Calculated effective electron mass and minimum direct gap of crystals that contain nitrogen

Listed below are 10 crystals that contain nitrogen with their effective electron mass and minimum direct gap, as obtained from WC calculations in SIESTA. Structures: relaxed with PBEsol prior to the calculations reported here. The mean atomic mass derives from the composition alone and was not part of the calculations.

```
crystal     structure  electron mass (mₑ)  minimum direct gap (eV)  mean atomic mass (u)
MgSiN2         Pna2_1                 0.4                      4.6                 20.10
AlBN2           P-4m2                 0.4                      3.0                 16.45
ZrGe2N4           R3m                 0.1                      0.9                 41.79
Ti2N2O         Cmc2_1                 0.9                      2.1                 27.95
BN           wurtzite                 0.4                      8.4                 12.41
GaAlN2           R-3m                 0.3                      2.8                 31.18
YScBN3           Imm2                 0.5                      0.8                 31.12
Sc5InN6          P2/m                 0.2                      0.4                 35.30
ScB4N5            R3m                 2.8                      2.1                 15.82
Si2GeSn3N8       Imm2                 0.2                      0.9                 42.64
```

Crystals with a higher mean atomic mass tend to have a smaller minimum direct gap. An exception is MgSiN2: its mean atomic mass is higher than that of ScB4N5 (20.10 u against 15.82 u), but its minimum direct gap is larger (4.6 eV against 2.1 eV).